Crystals that contain gallium, with calculated densities of states near the Fermi level

Calculations with LDA in FLEUR gave the densities of states near the Fermi level shown here. The table contains 14 crystals that contain gallium. The structures used here come from an earlier relaxation with r2SCAN. The mean atomic mass was taken from the formula, not from the calculations.

| crystal | structure | mean atomic mass (u) | DOS within 0.2 eV of the Fermi level (states/eV per atom) |
|---|---|---|---|
| YScGa2N4 | Cmmm | 41.2 | 0.11 |
| GaNi5P | P4/mmm | 56.3 | 0.18 |
| Be2AlGaIr4 | R-3m | 110.5 | 0.27 |
| LuGa5Co | P4/mmm | 83.2 | 0.29 |
| Ga4C | P-43m | 58.2 | 0.32 |
| LaGa5Co | P4/mmm | 78.1 | 0.37 |
| GaSb | I-4m2 | 95.7 | 0.40 |
| GaP | WC type | 50.3 | 0.40 |
| GaSnTe2 | P4/mmm | 110.9 | 0.55 |
| TiGa3 | Cu3Au type | 64.3 | 0.57 |
| Ca3Ga | Fm-3m | 47.5 | 0.73 |
| TiGa | P4/mmm | 58.8 | 0.74 |
| Nb6AlGa | Pm-3 | 81.8 | 1.48 |
| Nb6GaSn | Pm-3 | 93.2 | 1.54 |

The highest density of states near the Fermi level in the table belongs to Nb6GaSn, at 1.54 states/eV per atom. The lowest belongs to YScGa2N4, at 0.11 states/eV per atom. No clear link between the density of states near the Fermi level and the mean atomic mass appears in these data.